This table holds calculated values, not measured ones: the mean nearest-neighbour distance and band gap of 15 crystals that contain antimony, obtained with r2SCAN+D3(BJ) in VASP 6.6.1. The mean atomic mass is not a result of the calculations. It follows from the formula.

```
crystal,structure,mean nearest-neighbour distance (Å),mean atomic mass (u),band gap (eV)
Al3B3SbN5,Cm,1.6448,25.43,0.00
Al3Sb2P,Imm2,2.4679,59.24,1.11
InBSb2,P-4m2,2.4741,92.29,0.00
Sb4Te2SeS3,Pm,2.6197,91.74,0.54
GaAlSb2,P-4m2,2.6520,85.06,0.75
Sb2S3,R-3m,2.7010,67.94,0.54
LiAuSb,P4_222,2.7675,108.56,0.00
Ca3Ag3SbP2,P-6,2.7924,69.73,0.00
Sb4Te2Se3S,Cm,2.8408,101.12,0.61
Sb4Se3,R-3m,2.8534,103.42,0.00
Na2La2SbCl5,I4/mmm,2.8816,62.28,0.28
Sb4Te5Se,P2/m,2.9968,120.40,0.20
InBi2SbTe6,Cm,2.9982,142.01,0.48
LiSbTe2,R-3m,3.0099,95.97,0.96
RbK2Au3Sb2,R3m,3.0265,124.76,1.25
```

Crystals with a higher mean atomic mass mostly have a larger mean nearest-neighbour distance as well. InBSb2 and Na2La2SbCl5 go against this: with 92.29 u against 62.28 u, InBSb2 has the higher mean atomic mass, while its mean nearest-neighbour distance (2.4741 Å) is smaller than that of Na2La2SbCl5 (2.8816 Å). The mean nearest-neighbour distance ranges from 1.6448 Å for Al3B3SbN5 to 3.0265 Å for RbK2Au3Sb2.